## Calculated mean nearest-neighbour distance and surface energy of films with (111) faces that contain cobalt

For 11 films with (111) faces that contain cobalt, the table gives the mean nearest-neighbour distance and surface energy as calculated with PET-OMat-S in UPET.

```
crystal	crystal structure	film	mean nearest-neighbour distance (Å)	surface energy (J/m²)
CoSi2(111)	fluorite	6.2 Å	2.2940	1.28
Co3Mo(111)	Cu3Au type	4.1 Å	2.3922	2.28
MnCo3(111)	Cu3Au type	7.9 Å	2.4239	2.33
Co(111)	fcc	8.0 Å	2.4364	2.06
Co3Ag(111)	Cu3Au type	6.4 Å	2.4616	1.45
FeCo3(111)	Cu3Au type	8.0 Å	2.4643	2.15
TiCo3(111)	Cu3Au type	8.2 Å	2.4935	2.25
TaCo3(111)	Cu3Au type	10.4 Å	2.5317	2.41
Al3Co(111)	Cu3Au type	6.5 Å	2.5887	0.89
CoPt3(111)	Cu3Au type	4.4 Å	2.6169	1.57
CoPd3(111)	Cu3Au type	8.9 Å	2.6515	1.41
```

In the table, the highest surface energy belongs to TaCo3(111) (2.41 J/m²) and the lowest surface energy to Al3Co(111) (0.89 J/m²). Across the table, the mean nearest-neighbour distance gives no clear indication of the surface energy.